Below you will find 11 crystals of space group R3m that contain oxygen. Their band gaps were calculated with r2SCAN, and GPAW 26.7.0 was the program used. These calculations start from structures that had already been relaxed with PBE. The mean atomic mass in the table is not a calculated result. It follows directly from the chemical formula.

```
crystal,band gap (eV),mean atomic mass (u)
HfPbO3,3.4,87
PbZrO3,3.5,69
SrZrHfPbO6,4.1,66
ZrTiPb2O6,3.0,65
PbTiO3,2.7,61
KTaO3,2.6,54
ZnCdO2,0.3,52
InGaZnO4,1.5,45
ZnAlInO4,2.2,39
SrTiO3,2.5,37
MgZnO2,2.1,30
```

A quick scan shows that the band gap ranges from 0.3 eV for ZnCdO2 up to 4.1 eV for SrZrHfPbO6. As a general pattern, the mean atomic mass tends to be higher where the band gap is larger. Some crystals may not follow it. Not every pair follows it. Compare SrTiO3 and ZnCdO2: the band gap of SrTiO3 is 2.5 eV, that of ZnCdO2 is 0.3 eV, but for the mean atomic mass we find 37 u for SrTiO3 and 52 u for ZnCdO2, so the mean atomic mass of SrTiO3 is lower. Splitting the table into two groups helps. Those that contain zinc, 4 crystals in all, average 1.5 eV in band gap, compared with 3.1 eV for the rest.